Minimum direct gap and mean nearest-neighbour distance of crystals of space group Cm

For 11 crystals of space group Cm we have calculated the minimum direct gap and mean nearest-neighbour distance with PBE, using VASP, and the results are collected in the following table. One column stands apart: the mean atomic mass is fixed by the formula and is not a result of the calculations.

<table>
<tr><th>crystal</th><th>minimum direct gap (eV)</th><th>mean atomic mass (u)</th><th>mean nearest-neighbour distance (Å)</th></tr>
<tr><td>Ge2As2Te3S2</td><td>0.34</td><td>82.45</td><td>2.5198</td></tr>
<tr><td>Pb3TeSeS</td><td>0.58</td><td>143.37</td><td>2.9810</td></tr>
<tr><td>Y2Sc3GaN6</td><td>0.84</td><td>38.87</td><td>2.2279</td></tr>
<tr><td>Ga4TeSe2S</td><td>0.92</td><td>74.56</td><td>2.5523</td></tr>
<tr><td>ScInS3</td><td>1.11</td><td>51.19</td><td>2.5369</td></tr>
<tr><td>Al8GaInAs10</td><td>1.19</td><td>57.48</td><td>2.4863</td></tr>
<tr><td>Al12Sb3As8P</td><td>1.34</td><td>54.98</td><td>2.4884</td></tr>
<tr><td>Al2Ga2InN5</td><td>1.56</td><td>37.83</td><td>1.9368</td></tr>
<tr><td>Si2GeC5</td><td>1.73</td><td>23.61</td><td>1.7502</td></tr>
<tr><td>K4P3I3</td><td>1.94</td><td>63.00</td><td>2.9636</td></tr>
<tr><td>NaLi3Ta2Nb2O12</td><td>3.55</td><td>39.18</td><td>1.9145</td></tr>
</table>

- As a broad tendency, the crystals with the higher mean atomic mass are also those with the larger mean nearest-neighbour distance, but the tendency admits exceptions.
- Ge2As2Te3S2 is an exception: its mean atomic mass is higher than that of K4P3I3 (82.45 u against 63.00 u), yet its mean nearest-neighbour distance is smaller, 2.5198 Å against 2.9636 Å.
- Another departure concerns Al8GaInAs10 and ScInS3. Although Al8GaInAs10 has the higher mean atomic mass of the two, 57.48 u as opposed to 51.19 u, it shows the smaller mean nearest-neighbour distance: 2.4863 Å against 2.5369 Å for ScInS3.
- The largest mean nearest-neighbour distance in the table belongs to Pb3TeSeS (2.9810 Å), the smallest to Si2GeC5 (1.7502 Å).